This table contains 8 crystals of four elements together with their formation energy, mean nearest-neighbour distance and Poisson's ratio, each calculated with MACE-MPA-0 as implemented in MACE.

| crystal | structure | formation energy (eV/atom) | mean nearest-neighbour distance (Å) | Poisson's ratio |
|---|---|---|---|---|
| CsTlI2Br | P4/mmm | −1.10 | 3.31 | 0.37 |
| LiInTeSe | P3m1 | −0.66 | 2.84 | 0.32 |
| AlGa3Sb3As | Cm | −0.20 | 2.59 | 0.28 |
| Al8Sb3As3P2 | P3m1 | −0.35 | 2.49 | 0.31 |
| Co6Ni2SiGe3 | Pm | −0.26 | 2.35 | 0.33 |
| Ba2TiNbO6 | Fm-3m | −3.09 | 2.21 | 0.26 |
| MgZnGeO4 | I2_12_12_1 | −2.08 | 1.84 | 0.34 |
| ZrHgB2O6 | R-3 | −2.42 | 1.57 | 0.39 |

ZrHgB2O6 has the highest Poisson's ratio of all entries, 0.39, while Ba2TiNbO6 has the lowest Poisson's ratio, 0.26. Sorting the crystals by formation energy does not produce any clear ordering in Poisson's ratio.